The table lists the net spin moment per atom and band gap of 8 crystals that contain bismuth, calculated with PBE+U in VASP. The crystal structures had been relaxed beforehand with PBEsol. Unlike the other columns, the mean atomic mass comes from the formula, not from the calculations.

```
crystal,structure,mean atomic mass (u),net moment per atom (μB),band gap (eV)
NiSiBi2O6,R3,60.07,0.20,2.822
AlFeBi2O6,R3,59.68,0.50,2.150
CrBiO3,R32,61.79,0.60,1.228
La2TiBiO6,R3,63.07,0.10,0.623
PrBi2BrO4,P4/mmm,87.85,0.25,0.620
PrBi2ClO4,P4/mmm,82.29,0.25,0.486
BiFeO3,cubic perovskite,62.56,0.99,0.000
Gd2GaAu2Bi,P-6m2,164.52,2.49,0.000
```

Ordered by mean atomic mass, the crystals fall roughly into the reverse order of band gap. The trend does not hold for PrBi2BrO4 relative to BiFeO3. The mean atomic mass is higher for PrBi2BrO4 (87.85 u) than for BiFeO3 (62.56 u), while the band gap is larger for PrBi2BrO4 (0.620 eV) than for BiFeO3 (0.000 eV). The mean atomic mass is 61.79 u for CrBiO3 and 62.56 u for BiFeO3, nearly equal, whereas the band gap is clearly different at 1.228 eV and 0.000 eV respectively.